**Table of volume per atom, density and maximum zone-centre phonon frequency without LO shift for a set of crystals that contain silicon**

Here are 12 crystals that contain silicon with their volume per atom, density and maximum zone-centre phonon frequency without LO shift. Every value was computed with MACE-MPA-0+D3(BJ), and the runs were done in MACE.

```
crystal,structure,volume per atom (Å³),density (g/cm³),"max. phonon at Γ, no LO shift (cm⁻¹)"
SiPbI6,C2,39.017,5.3,270.85
HfSiGe2O8,P3m1,22.259,3.0,1072.11
SnSiO4,Cc,16.194,3.6,1030.04
SiPbN2,P3m1,15.867,6.9,828.96
Si3CO8,P3m1,15.225,2.0,1343.20
SiGeSnN4,Pm,12.524,5.2,832.48
HfTiSi2C4,P3m1,12.304,5.6,705.38
Si4SnC5,P3m1,11.397,4.2,847.27
Si2SnPbO8,Imm2,10.627,6.6,814.36
CoSi,P2_13,10.428,6.9,441.35
ZrSi2GeO8,P2/m,9.492,5.1,859.68
SiC5N8,R-3m,6.615,3.6,1288.86
```

On the whole, the density and the maximum zone-centre phonon frequency without LO shift run against each other: where the density is higher, the maximum zone-centre phonon frequency without LO shift tends to be lower. Compare SiPbN2 with SiPbI6: the density is higher for SiPbN2 (6.9 g/cm³ against 5.3 g/cm³), while the maximum zone-centre phonon frequency without LO shift is higher (828.96 cm⁻¹ against 270.85 cm⁻¹).